### Crystals of three elements: formation energy, mean nearest-neighbour distance and density

Using VASP with TM, we obtained the formation energy, mean nearest-neighbour distance and density of 9 crystals of three elements, listed in the table below.

```
crystal     structure  formation energy (eV/atom)  mean nearest-neighbour distance (Å)  density (g/cm³)
KCdP           P4/nmm                      -0.373                                 2.91             4.05
SrZnSi       P6_3/mmc                      -0.431                                 2.74             4.32
PtSiGe   half-Heusler                      -0.043                                 2.52             9.92
ZrTa3C4         Pm-3m                      -0.780                                 2.25            12.41
CaPbO3            R-3                      -1.893                                 2.20             6.71
ZrHfO4         I4_1/a                      -3.579                                 2.06             8.28
RePbF6           R-3m                      -2.205                                 2.06             7.71
IrW3O8           Immm                      -1.565                                 1.99            10.69
Al3GaO6            R3                      -2.854                                 1.87             4.63
```

The mean nearest-neighbour distance spans from 1.87 Å for Al3GaO6 to 2.91 Å for KCdP. In most pairs of crystals, the one with the larger mean nearest-neighbour distance also has the higher formation energy. Compare ZrHfO4 and IrW3O8: the mean nearest-neighbour distance is 2.06 Å for ZrHfO4 and 1.99 Å for IrW3O8, while the formation energy is -3.579 eV/atom and -1.565 eV/atom. Against the tendency, the formation energy of ZrHfO4 is lower.